### Calculated gap between filled and empty levels and maximum shift of a host atom for point defects in crystals that contain lead

For 16 point defects in crystals that contain lead, the gap between filled and empty levels and maximum shift of a host atom were calculated with PBE in VASP and are given in the table.

```
crystal     crystal structure                                                                  defect  gap between filled and empty levels (eV)  max. shift of a host atom (Å)
PbSe                rock salt                                     Se-on-Pb antisite, cell of 32 atoms                                       0.0                          0.049
ScTaPb2O6                Amm2                                       Sc interstitial, cell of 31 atoms                                       0.0                          2.586
CsPbBr3                I4/mcm                                     Br-on-Pb antisite, cell of 30 atoms                                       0.0                          0.838
Pb4SeS3                 Pm-3m              Se-on-Pb antisite (next to 4 S and 2 Se), cell of 32 atoms                                       0.0                          0.361
PbS                 rock salt                                      Pb-on-S antisite, cell of 32 atoms                                       0.0                          0.127
CdPbTeSe                  R3m  Pb vacancy, −0.5% biaxial strain in the (0001) plane, cell of 27 atoms                                       0.0                          0.168
SrTi2PbO6                Pmm2                               O vacancy (site 1 of 4), cell of 29 atoms                                       0.0                          0.101
Pb3SeS2                I4/mmm                                       Cu interstitial, cell of 31 atoms                                       0.0                          0.344
TaAlPb2O6              P4/mmm                                     Ta-on-Pb antisite, cell of 30 atoms                                       0.0                          0.452
Si5PbC6                  P3m1                                        O interstitial, cell of 37 atoms                                       0.1                          0.777
Pb2SeS                   R-3m                                       Se interstitial, cell of 29 atoms                                       0.4                          1.152
GePbO4                   Cmmm                               O vacancy (4-fold site), cell of 23 atoms                                       0.5                          1.804
Ba2SnPbO6                C2/m                               O vacancy (4-fold site), cell of 29 atoms                                       0.5                          0.648
Ti2SnPb3O9               Cmm2                              O vacancy (next to 2 Ti), cell of 29 atoms                                       0.6                          0.293
Ba2TiPbO6               Fm-3m                                     Pb-on-Ba antisite, cell of 30 atoms                                       1.3                          0.204
Ca3PbF8                 Pm-3m                                        O interstitial, cell of 25 atoms                                       2.3                          0.605
```

Sorting by the gap between filled and empty levels does not bring the maximum shift of a host atom into any recognisable order.